## Distance to the site's neighbours, substitution energy and change in volume per atom computed for strontium-doped crystals

We collect here the distance to the site's neighbours, substitution energy and change in volume per atom of 7 strontium-doped crystals. Each value was computed with PET-OMAD-S using UPET.

```
crystal    crystal structure                      defect  mean distance to neighbours (Å)  substitution energy (eV)  change in volume (%)
RbIn2Au4              I4/mcm  Sr-doped, cell of 28 atoms                           3.3169                     −1.26                 −1.10
CaPd5                 P6/mmm  Sr-doped, cell of 36 atoms                           3.3171                      0.02                  0.55
CsRb3                  Fm-3m  Sr-doped, cell of 32 atoms                           4.6717                      0.43                 −3.16
CaPd2Ge2              I4/mmm  Sr-doped, cell of 25 atoms                           3.3070                      0.08                  1.07
Y2Sc2AlN5                R3m  Sr-doped, cell of 30 atoms                           2.4820                      3.52                  1.43
YB2C2                 P4/mbm  Sr-doped, cell of 40 atoms                           2.7471                      1.20                  1.66
Y4As2S3                P-6m2  Sr-doped, cell of 27 atoms                           2.8005                      0.85                  1.61
```

The substitution energy ranges from −1.26 eV for Sr-doped RbIn2Au4 to 3.52 eV for Sr-doped Y2Sc2AlN5. Where the distance to the site's neighbours is larger, the substitution energy is usually lower. One exception concerns Sr-doped CsRb3 and Sr-doped RbIn2Au4. Of the two, Sr-doped CsRb3 has the larger distance to the site's neighbours, at 4.6717 Å compared with 3.3169 Å. Its substitution energy of 0.43 eV is nevertheless higher than the −1.26 eV found for Sr-doped RbIn2Au4.